Below, 20 films with (010) faces with their mean nearest-neighbour distance and surface energy, each value calculated at the PET-OMat-S level in UPET.

```
crystal	crystal structure	film	mean nearest-neighbour distance (Å)	surface energy (J/m²)
IrWO5(010)	Amm2	3.9 Å	1.891	0.52
SnSiO4(010)	Cmmm	12.9 Å	1.863	1.05
HfPtSi2(010)	Pmn2_1	22.8 Å	2.560	1.61
ZrTiSi2(010)	Pmn2_1	20.3 Å	2.537	2.21
WP2(010)	Cmc2_1	16.7 Å	2.280	1.24
TaNbC2(010)	C2/m	7.9 Å	2.162	2.85
MgCd3Se2S2(010)	Cm	10.5 Å	2.524	0.33
TaW(010)	Cmme	9.2 Å	2.749	2.74
Ta2O5(010)	Pmmn	6.6 Å	1.936	0.66
Al2Cu(010)	Cmcm	5.8 Å	2.623	1.08
Cu2GeS3(010)	Imm2	22.1 Å	2.250	0.28
Fe2NiPt(010)	C2/m	5.4 Å	2.455	2.12
Si3GeC2(010)	Cc	10.1 Å	1.958	1.34
TaNbP2(010)	Cm	8.3 Å	2.477	2.64
Al3Ag(010)	R-3m	8.7 Å	2.730	0.86
Zr3TiN2(010)	Amm2	3.8 Å	2.153	2.04
SrCaSi(010)	Pnma	7.3 Å	2.971	0.68
TiPtSi2(010)	Pmc2_1	19.9 Å	2.486	1.53
HfTiSi2(010)	P2_1/m	7.4 Å	2.517	1.84
Ge2SiN4(010)	P2_1/m	6.0 Å	1.733	2.08
```

Of all entries, SrCaSi(010) has the largest mean nearest-neighbour distance, at 2.971 Å. Ge2SiN4(010) has the smallest, at 1.733 Å. In this set, mean nearest-neighbour distance does not follow surface energy in any clear way. Fe2NiPt(010) and Ge2SiN4(010) have nearly the same surface energy (2.12 J/m² and 2.08 J/m²) but clearly different mean nearest-neighbour distance (2.455 Å and 1.733 Å).